Calculated values of density of states near the Fermi level and work function for 9 sheets that contain niobium follow. Method: r2SCAN. Program: the unnamed code. The structures used here were first relaxed with PBE+D3(BJ).

```
crystal           form  DOS within 0.2 eV of the Fermi level (states/eV per atom)  work function (eV)
NbMoSe4   single layer                                                      0.613                 5.6
NbWMo2S8      2 layers                                                      0.290                 6.0
NbS2          5 layers                                                      0.547                 5.5
NbWS4         4 layers                                                      0.436                 6.1
NbSeS     single layer                                                      0.702                 5.9
NbCoTe2       2 layers                                                      0.693                 4.5
NbMoS4        3 layers                                                      0.454                 6.2
NbWTe4        4 layers                                                      0.450                 5.0
NbO2          2 layers                                                      0.749                 7.2
```

No trend links the density of states near the Fermi level to the work function among the listed crystals. Of the listed crystals, 3 contain tungsten. Their mean density of states near the Fermi level is 0.392 states/eV per atom, against 0.626 states/eV per atom for the remainder. Range of the density of states near the Fermi level: from 0.290 states/eV per atom for NbWMo2S8 to 0.749 states/eV per atom for NbO2.